The table covers 12 crystals of space group R-3m. Its columns give the density and volume per atom, computed with MACE-MPA-0 in MACE. The mean atomic mass is not a calculated result. It follows directly from the formula.

```
crystal     density (g/cm³)  volume per atom (Å³)  mean atomic mass (u)
Ru2N                   10.6                  11.2                 72.05
HfAlC2                  8.3                  11.4                 57.37
CuRu                   10.4                  13.2                 82.31
AlRu                    7.6                  13.9                 64.03
CuAuO2                  8.3                  14.6                 73.13
TaRu                   14.4                  16.2                141.01
ZrTiS4                  4.3                  17.3                 44.56
GaInP2                  5.4                  18.8                 61.62
Sr2CuBrO2               4.3                  22.7                 58.45
CuSbTe2                 7.0                  26.0                110.13
SrPbTe2                 6.2                  37.0                137.50
Cs4HfSnI12              4.4                  48.8                130.65
```

On the whole, a crystal with a higher density has a smaller volume per atom. This is a tendency, not a law. Compare TaRu and HfAlC2. TaRu has the higher density, 14.4 g/cm³ against 8.3 g/cm³. But its volume per atom, 16.2 Å³, is larger than the 11.4 Å³ of HfAlC2.

Density is mean atomic mass divided by volume per atom. For TaRu the mean mass is 141.01 u, and for HfAlC2 it is 57.37 u. So TaRu is denser, even with the larger volume per atom. The same happens with SrPbTe2 and ZrTiS4. Of the two, SrPbTe2 has the higher density: 6.2 g/cm³ as against 4.3 g/cm³. But the volume per atom of SrPbTe2 is larger than that of ZrTiS4, at 37.0 Å³ as against 17.3 Å³. Why is SrPbTe2 denser than ZrTiS4, despite more room per atom? Its mean atomic mass is 137.50 u, against 44.56 u. The heavier atoms outweigh the extra volume. Density is simply mass per atom divided by volume per atom. Cs4HfSnI12 has the largest volume per atom in the table, at 48.8 Å³. Ru2N has the smallest volume per atom, at 11.2 Å³.